**Crystals of space group Imm2 that contain selenium and their density and volume per atom**

Calculated values of density and volume per atom are reported here for 10 crystals of space group Imm2 that contain selenium. They were obtained with UPET 0.3.1 at the PET-MAD-S 1.6 level. The mean atomic mass is fixed by the chemical formula and is therefore not a result of the calculations.

```
crystal     density (g/cm³)  volume per atom (Å³)  mean atomic mass (u)
MgBe4Se4S               3.7                 18.22                 40.83
Cu2SiSeS2               4.5                 18.54                 49.71
Ga2SeS2                 4.1                 22.89                 56.51
Ga2Se3                  4.9                 25.32                 75.27
Sc2GeTe3Se              5.3                 28.18                 89.19
In2Se3                  5.2                 29.92                 93.31
BaSrSn2Se6              5.4                 28.99                 93.62
Sn5Te2Se2S              5.9                 29.48                103.88
SbAsTe2Se               6.2                 28.23                106.17
SnPb4Te4Se              7.6                 33.56                153.69
```

There is a broad tendency for the volume per atom to increase with the mean atomic mass: entries with a higher mean atomic mass mostly show a larger volume per atom. The trend does not hold for SbAsTe2Se and In2Se3. The mean atomic mass is higher for SbAsTe2Se (106.17 u) than for In2Se3 (93.31 u), but the volume per atom of SbAsTe2Se, 28.23 Å³, is smaller than the 29.92 Å³ of In2Se3. The values of volume per atom span the interval between 18.22 Å³, for MgBe4Se4S, and 33.56 Å³, for SnPb4Te4Se.